# Crystals that contain zinc and their calculated elastic constant C13 and formation energy

The elastic constant C13 and formation energy of the 9 crystals that contain zinc in the following table are calculated values, obtained with LDA as implemented in CP2K.

```
crystal      structure  C13 (GPa)  formation energy (eV/atom)
ZnGeN2           P-6m2         -3                      0.4064
Zn2HgBiP          P4mm         30                      0.1356
HgZnTe2           P3m1         32                     -0.2567
HgZnTe2         P6_3mc         33                     -0.2589
Zn2Sn2TeSe3     P4/mmm         27                     -0.2731
Zn2HgSeS2         P3m1         50                     -0.6101
Zn3HgSe2S2        P3m1         47                     -0.6367
Zn2GaPN4           I-4        165                     -0.7815
ZnS           wurtzite         52                     -0.9419
```

Among the entries, ZnGeN2 has the highest formation energy at 0.4064 eV/atom, while ZnS has the lowest, at -0.9419 eV/atom. In general, a higher formation energy goes along with a lower elastic constant C13 in this set. HgZnTe2 (P3m1) and Zn2Sn2TeSe3 go against this: HgZnTe2 (P3m1) has the higher formation energy of the two (-0.2567 eV/atom against -0.2731 eV/atom), yet its elastic constant C13 is higher (32 GPa against 27 GPa). For the 3 crystals that contain sulfur, the mean formation energy comes to -0.7296 eV/atom, and for the others to -0.1714 eV/atom.